### Calculated ionisation energy, electron affinity, surface energy and minimum direct gap of films with (110) faces

The table lists the ionisation energy, electron affinity, surface energy and minimum direct gap of 11 films with (110) faces, calculated with PBE in CP2K.

```
crystal        crystal structure    film  ionisation energy (eV)  electron affinity (eV)  surface energy (J/m²)  minimum direct gap (eV)
CuCl(110)            zinc blende   3.8 Å                   4.803                     3.4                    0.0                     1.41
AgGaS2(110)                I-42d   6.1 Å                   5.938                     4.0                    0.4                     2.00
InSb(110)            zinc blende   7.0 Å                   4.554                     4.2                    0.4                     0.80
CuInS2(110)                I-42d   5.9 Å                   5.258                     4.4                    0.4                     0.90
InAs(110)            zinc blende   8.8 Å                   4.891                     4.1                    0.4                     0.78
Mg2As2O7(110)               C2/m  10.3 Å                   7.660                     4.7                    0.5                     3.04
LaH3(110)                  Fm-3m  11.8 Å                   3.002                     2.2                    0.6                     0.87
ZnGeP2(110)                I-42d   7.8 Å                   5.436                     4.7                    0.7                     1.09
ScAlN2(110)               P4/mmm   6.5 Å                   3.701                     2.5                    1.1                     1.24
HfO2(110)               P4_2/mnm  13.8 Å                   7.389                     3.6                    1.1                     3.93
InN(110)             zinc blende  14.3 Å                   5.188                     4.9                    1.3                     0.30
```

InN(110) has the highest surface energy in the table (1.3 J/m²), CuCl(110) the lowest surface energy (0.0 J/m²). Knowing the electron affinity says little here about the surface energy.